## A table of substitution energy, maximum gap near the Fermi level and maximum atomic spin moment for gallium-doped crystals

This table covers 14 gallium-doped crystals. For each, it gives the substitution energy, maximum gap near the Fermi level and maximum atomic spin moment, calculated with PBEsol in VASP.

```
crystal     crystal structure                      defect  substitution energy (eV)  max. gap near the Fermi level (eV)  max. spin moment of an atom (μB)
MgSnO2                 P2_1/m  Ga-doped, cell of 32 atoms                      0.73                               0.514                               0.2
Cs2ReCl6                Fm-3m  Ga-doped, cell of 36 atoms                     -1.36                               0.773                               2.0
MgCdSn2O6                  R3  Ga-doped, cell of 40 atoms                      1.64                               1.731                               0.1
Ge3N4                   I-43d  Ga-doped, cell of 28 atoms                      0.64                               1.771                               0.1
Mg2SiSnN4                  C2  Ga-doped, cell of 32 atoms                      4.02                               1.862                               0.1
ZnCN2                   I-42d  Ga-doped, cell of 48 atoms                      1.58                               2.281                               0.3
SiGe2SnO8                  C2  Ga-doped, cell of 24 atoms                      2.18                               2.337                               0.4
La2Ti2O7               Cmc2_1  Ga-doped, cell of 44 atoms                      6.08                               2.657                               0.3
Mg2SiGeN4                P2_1  Ga-doped, cell of 32 atoms                      4.17                               3.139                               0.1
LiTaGeO5                 C2/c  Ga-doped, cell of 32 atoms                      1.79                               3.799                               0.2
KAlSiO4                  P31c  Ga-doped, cell of 42 atoms                      6.02                               4.330                               0.2
CaSiO3                    P-1  Ga-doped, cell of 30 atoms                      5.89                               4.574                               0.2
BeO                  P4_2/mnm  Ga-doped, cell of 32 atoms                      6.06                               4.588                               0.3
BaAl2Si2O8                P-3  Ga-doped, cell of 39 atoms                      6.14                               4.718                               0.4
```

Ga-doped BaAl2Si2O8 has the largest maximum gap near the Fermi level, 4.718 eV. Ga-doped MgSnO2 has the smallest maximum gap near the Fermi level, 0.514 eV. A trend links the two properties. When the maximum gap near the Fermi level is larger, the substitution energy is usually higher as well. An exception is Ga-doped CaSiO3. Its maximum gap near the Fermi level of 4.574 eV is larger than the 2.657 eV of Ga-doped La2Ti2O7. Its substitution energy of 5.89 eV is lower than the 6.08 eV of Ga-doped La2Ti2O7. Only neutral defects are considered. The pure elements serve as the reservoirs for exchanged atoms.